This section collects surface energy and work function for 9 films that contain gold. All values are my own PBEsol results from GPAW.

```
crystal            crystal structure   film  surface energy (J/m²)  work function (eV)
In4Au(100)                      C2/m  6.0 Å                  0.525                4.02
MgAu2Sn2Pb(11-20)                R3m  6.9 Å                  0.797                4.11
InAu3(100)                      Pmmn  7.1 Å                  0.840                4.88
Cd2Au3(001)                     C2/m  9.5 Å                  0.984                4.52
AlCu2Au(110)                    Pmmm  6.6 Å                  1.132                4.87
Au3Bi(100)                      Pmmn  4.6 Å                  1.174                4.86
Au3Pt(111)                Cu3Au type  4.7 Å                  1.215                5.61
ScAuGe(10-10)                 P6_3mc  3.7 Å                  1.595                4.55
AuPd2(001)                      Cmcm  5.9 Å                  1.699                5.32
```

I find the largest value of work function for Au3Pt(111), 5.61 eV, and the smallest for In4Au(100), 4.02 eV. Where the surface energy is higher, the work function tends to be larger too. The tendency does not hold for ScAuGe(10-10) and InAu3(100). Although ScAuGe(10-10) has the higher surface energy, 1.595 J/m² compared with 0.840 J/m², its work function of 4.55 eV is smaller than the 4.88 eV of InAu3(100).